**Computed substitution energy, distance to the site's neighbours and density of states near the Fermi level for point defects in crystals that contain tungsten**

For 19 point defects in crystals that contain tungsten, the substitution energy, distance to the site's neighbours and density of states near the Fermi level were obtained from PBEsol calculations in the unnamed plane-wave code and are collected in the following table.

```
crystal,crystal structure,defect,substitution energy (eV),mean distance to neighbours (Å),DOS within 0.4 eV of the Fermi level (states/eV per atom)
WMoSi4C6,P3m1,"B-doped, cell of 48 atoms",1.587,1.7387,0.32
WB3,R-3m,"P-doped, cell of 32 atoms",2.486,1.8835,0.16
VWN2,Pmm2,"Ti-doped, cell of 32 atoms",-1.338,2.1220,0.41
RuWO4,P-42_1m,"F-doped, cell of 24 atoms",0.676,2.1394,0.33
Zr2W2C3,R3m,"B-doped, cell of 28 atoms",0.092,2.2691,0.36
WB2,P6_3/mmc,"Mn-doped, cell of 48 atoms",0.314,2.2934,0.28
TaWS4,–,"V-doped, sheet, cell of 36 atoms",0.529,2.3528,0.42
WP,WC type,"S-doped, cell of 36 atoms",0.821,2.4440,0.37
W3MoSi8,P2/m,"Mn-doped, cell of 24 atoms",0.451,2.5541,0.18
W4MoSi10,Fmmm,"Ti-doped, cell of 45 atoms",-0.333,2.5979,0.18
W2Si3Ge,Cmmm,"Mo-doped, cell of 24 atoms",-0.476,2.6114,0.16
TaWSi4,Cmmm,"Nb-doped, cell of 36 atoms",-0.217,2.6426,0.25
W4Si5Ge3,Cm,"Mo-doped, cell of 36 atoms",-0.584,2.6544,0.18
VW2Si3Ge3,Cm,"As-doped, cell of 27 atoms",0.555,2.6587,0.29
Ru6WMo,P-6m2,"Fe-doped, cell of 24 atoms",0.243,2.6700,0.97
Ir3W,P6_3/mmc,"Cu-doped, cell of 24 atoms",1.135,2.7137,0.57
Ta2RuW,P4/mmm,"Ti-doped, cell of 32 atoms",-0.400,2.7380,0.53
TiAl6W,P4/mmm,"Mo-doped, cell of 32 atoms",-0.636,2.7823,0.36
WSiGe,Cm,"Bi-doped, cell of 36 atoms",3.568,2.7940,0.22
```

For the crystals in the table, the distance to the site's neighbours gives no clear indication of the substitution energy. For the 4 crystals that contain germanium, the distance to the site's neighbours averages 2.6796 Å, against 2.3961 Å for all other entries.